**Table of bulk modulus and shear modulus for crystals that contain magnesium**

This data set holds 17 crystals that contain magnesium with their bulk modulus and shear modulus, all calculated with MACE-MPA-0 using MACE.

```
crystal               bulk modulus (GPa)  shear modulus (GPa)
MgIn2SnN4 (Pm)                       123                 55.9
Mg3Te2Se (I-4m2)                      40                 13.9
MgZnCd2S4 (P222_1)                    56                 19.6
MgZnSn2O4 (P4/mmm)                   101                 14.8
K2MgO2 (Immm)                         33                 11.8
MgCdCuO3 (P3m1)                      100                 18.7
Mg2MnS3 (I-4m2)                       53                 15.2
MgCo2O3 (P3m1)                       140                 48.5
Mg4TeS3 (P3m1)                        47                 15.3
MgSe (zinc blende)                    50                 19.0
Mg2Hg3Te5 (Imm2)                      35                 13.8
MgGeAsP (I2_12_12_1)                  64                 21.8
Mg4Se3S (Pm-3m)                       63                 43.7
MgMnRh4O8 (F-43m)                    165                 35.9
Mg5ZnO6 (P4/mmm)                     152                102.7
Mg4CdHgAs4 (Pm)                       49                 12.7
MgScGa3CdO8 (R3m)                    151                 58.9
```

A higher bulk modulus tended to go with a higher shear modulus in this table. Not every pair followed it. MgZnSn2O4 had a higher bulk modulus than MgZnCd2S4 (101 GPa against 56 GPa), but a shear modulus of 14.8 GPa, which was lower than the 19.6 GPa of MgZnCd2S4. Mg5ZnO6 and MgScGa3CdO8 had nearly the same bulk modulus (152 GPa and 151 GPa) but clearly different shear moduli (102.7 GPa and 58.9 GPa).